# Calculated band gaps of crystals of space group R-3c

For 8 crystals of space group R-3c, the band gaps were calculated in Quantum ESPRESSO at the PBE+D2 level and are listed in the table. The crystal structures were relaxed beforehand with PBE. Mean atomic masses come directly from the formulas, not from the calculations.

\begin{tabular}{lrr}
\hline
crystal & band gap (eV) & mean atomic mass (u) \\
\hline
V2O3 & 0.00 & 29.98 \\
In2S3 & 0.24 & 65.16 \\
Ga2O3 & 2.38 & 37.49 \\
Ti2O3 & 0.00 & 28.75 \\
Ga2S3 & 0.29 & 47.13 \\
Sc2O3 & 4.18 & 27.58 \\
NbCuO3 & 0.33 & 40.89 \\
In2O3 & 0.95 & 55.53 \\
\hline
\end{tabular}

Knowing the mean atomic mass of a crystal in this table says little about its band gap.